**Basal-plane product of resistivity and mean free path, transverse speed of sound and longitudinal speed of sound across crystals of space group P4/mmm that contain aluminium**

The basal-plane product of resistivity and mean free path, transverse speed of sound and longitudinal speed of sound below were calculated for 12 crystals of space group P4/mmm that contain aluminium with PBEsol, using GPAW 26.7.0.

| crystal | basal-plane product of resistivity and mean free path (×10⁻¹⁶ Ω m²) | transverse speed of sound (km/s) | longitudinal speed of sound (km/s) |
|---|---|---|---|
| TiAl | 8.07 | 4.3 | 7.45 |
| Al2NiRu | 10.45 | 3.9 | 6.89 |
| TiAl2Rh | 8.63 | 3.4 | 6.53 |
| Al2NiRh | 11.71 | 3.4 | 6.50 |
| Al2NiCu | 10.10 | 3.4 | 6.41 |
| AlGaRu2 | 5.88 | 3.5 | 6.37 |
| Al2PtRu | 20.79 | 3.2 | 5.83 |
| TaAlCo2 | 8.44 | 3.0 | 5.71 |
| TiTaAl2 | 9.74 | 3.1 | 5.71 |
| Al3Ag | 6.61 | 3.0 | 5.60 |
| Al2PtMo | 9.85 | 2.6 | 5.33 |
| AlGaIr2 | 18.29 | 2.1 | 4.81 |

In this table, transverse speed of sound and basal-plane product of resistivity and mean free path show no clear relation. The basal-plane product of resistivity and mean free path ranges from 5.88 ×10⁻¹⁶ Ω m² for AlGaRu2 to 20.79 ×10⁻¹⁶ Ω m² for Al2PtRu.